## Films with (11-20) faces: electron affinity and ionisation energy

This table gathers calculated electron affinity and ionisation energy for 15 films with (11-20) faces. The calculations were done in VASP with SCAN. The geometries were not relaxed in this step, but earlier with r2SCAN.

```
crystal,crystal structure,film,electron affinity (eV),ionisation energy (eV)
Cs2O(11-20),R-3m,10.3 Å,1.1,2.19
K2PtSi2(11-20),P-3m1,5.7 Å,2.6,3.02
BaAgAs(11-20),P6_3/mmc,11.4 Å,3.3,3.52
LaLuO3(11-20),P3m1,3.7 Å,1.4,4.70
KYS2(11-20),R-3m,8.1 Å,2.0,4.91
Ge(11-20),P6_3/mmc,"6.0 Å, H-capped",2.9,5.09
In2AsP(11-20),R3m,4.2 Å,3.5,5.44
Cd2HgTe2Se(11-20),P3m1,6.8 Å,4.2,5.45
CdTe(11-20),wurtzite,11.5 Å,3.8,5.57
HgSe(11-20),wurtzite,8.9 Å,4.7,5.62
ZnHgTeSe(11-20),P3m1,6.5 Å,4.2,5.71
Al4GaAsP4(11-20),R3m,7.8 Å,4.2,5.86
MgZnO2(11-20),P3m1,9.8 Å,3.4,5.91
CdHgS2(11-20),R3m,8.3 Å,4.6,6.04
Al2O3(11-20),R3m,4.5 Å,3.1,6.67
```

Crystals with a larger electron affinity mostly have a higher ionisation energy as well. The tendency does not hold everywhere. Compare Cd2HgTe2Se(11-20) and Al2O3(11-20): the electron affinity is 4.2 eV for Cd2HgTe2Se(11-20) and 3.1 eV for Al2O3(11-20), while the ionisation energy is 5.45 eV for Cd2HgTe2Se(11-20) and 6.67 eV for Al2O3(11-20), so the ionisation energy of Cd2HgTe2Se(11-20) is lower. A similar exception appears for HgSe(11-20) and MgZnO2(11-20). Here the electron affinity of HgSe(11-20) is larger, 4.7 eV against 3.4 eV for MgZnO2(11-20), but the ionisation energy of HgSe(11-20) is lower: 5.62 eV compared with 5.91 eV.